We calculate the formation energy and bulk modulus of 10 crystals of four elements with SevenNet-l3i5, running SevenNet, and collect the results in this table. The mean atomic mass column needs only the formula of each crystal, not a calculation.

```
crystal	structure	formation energy (eV/atom)	bulk modulus (GPa)	mean atomic mass (u)
LuZrAu3Pt	Cm	-0.857	128.6	175.36
Cd6TeSe2S3	P3m1	-0.586	46.2	88.02
Mg7ZnCd2Te10	Pm	-0.754	33.0	86.82
BaHf2PbO6	P4/mmm	-2.959	160.1	79.75
ZrHfPb2O6	P4/mmm	-2.463	159.2	78.01
Ni3PdSi2Ge2	Pm	-0.427	144.0	60.49
Ba3Zr2SnO9	Cmmm	-2.895	146.9	57.14
NbCu2BiO6	R-3	-1.308	122.5	52.50
ZrHfTi2S8	P2	-1.289	75.5	51.83
AlInCu2O4	P-31m	-1.566	150.7	41.61
```

Crystals with a higher formation energy mostly have a lower bulk modulus. Compare Ni3PdSi2Ge2 with ZrHfTi2S8: Ni3PdSi2Ge2 has a higher formation energy (−0.427 eV/atom against −1.289 eV/atom), and still its bulk modulus is higher (144.0 GPa against 75.5 GPa). For the 5 crystals that contain oxygen, the bulk modulus averages 147.9 GPa, compared with 85.5 GPa for the rest. Mg7ZnCd2Te10 shows the lowest bulk modulus (33.0 GPa), while BaHf2PbO6 shows the highest (160.1 GPa).